This section reports the ionisation energy, band gap and electron affinity of 16 films with (11-20) faces. The values were calculated with VASP, using PBE. All structures were relaxed beforehand with PBEsol, and these geometries were kept for the present calculations.

| crystal | crystal structure | film | ionisation energy (eV) | band gap (eV) | electron affinity (eV) |
|---|---|---|---|---|---|
| SrCaAl4Si4(11-20) | – | 8 Å, Sr at the surface | 3.421 | 0.3 | 3.155 |
| AlInAs2(11-20) | R3m | 6.2 Å | 5.127 | 0.4 | 4.744 |
| TiSiGeC(11-20) | P3m1 | 7.3 Å | 4.438 | 0.4 | 4.054 |
| BaAlSiH(11-20) | P3m1 | 10.8 Å | 3.706 | 0.5 | 3.206 |
| InCuSe2(11-20) | P3m1 | 8.1 Å | 5.066 | 0.7 | 4.349 |
| BaHfN2(11-20) | R3m | 3.6 Å | 3.146 | 1.0 | 2.131 |
| CaScTlN2(11-20) | R3m | 5.1 Å | 3.665 | 1.1 | 2.521 |
| Ca2NCl(11-20) | R-3m | 10.9 Å | 2.951 | 1.3 | 1.658 |
| GaAlAs2(11-20) | P3m1 | 10.0 Å | 5.260 | 1.3 | 3.956 |
| Li4PCl(11-20) | R-3m | 8.4 Å | 3.971 | 1.4 | 2.559 |
| Al2Ga3P4N(11-20) | R3m | 7.5 Å | 5.601 | 1.5 | 4.081 |
| ZnTe(11-20) | wurtzite | 6.4 Å | 5.423 | 2.0 | 3.464 |
| BaTaSbO6(11-20) | P312 | 5.4 Å | 6.330 | 2.6 | 3.750 |
| LiNbO3(11-20) | R3c | 7.7 Å | 7.148 | 2.9 | 4.291 |
| Al3GaO6(11-20) | R-3 | 9.7 Å | 7.347 | 3.2 | 4.183 |
| ZnS(11-20) | wurtzite | 3.8 Å | 6.264 | 3.2 | 3.078 |

For the subset of 3 crystals that contain oxygen, the average band gap amounts to 2.9 eV, whereas the other crystals average 1.2 eV. The ionisation energies roughly follow the band gaps, with the higher ionisation energies found mostly among the crystals of larger band gap. Compare Ca2NCl(11-20) and AlInAs2(11-20): the band gap is larger for Ca2NCl(11-20) (1.3 eV against 0.4 eV), whereas the ionisation energy of Ca2NCl(11-20) is lower (2.951 eV against 5.127 eV). This does not follow the tendency. For BaHfN2(11-20) and TiSiGeC(11-20), the tendency is not followed either. BaHfN2(11-20) is found to have the larger band gap of the two (1.0 eV and 0.4 eV, respectively), whereas the ionisation energy calculated for BaHfN2(11-20) (3.146 eV) is lower than that calculated for TiSiGeC(11-20) (4.438 eV).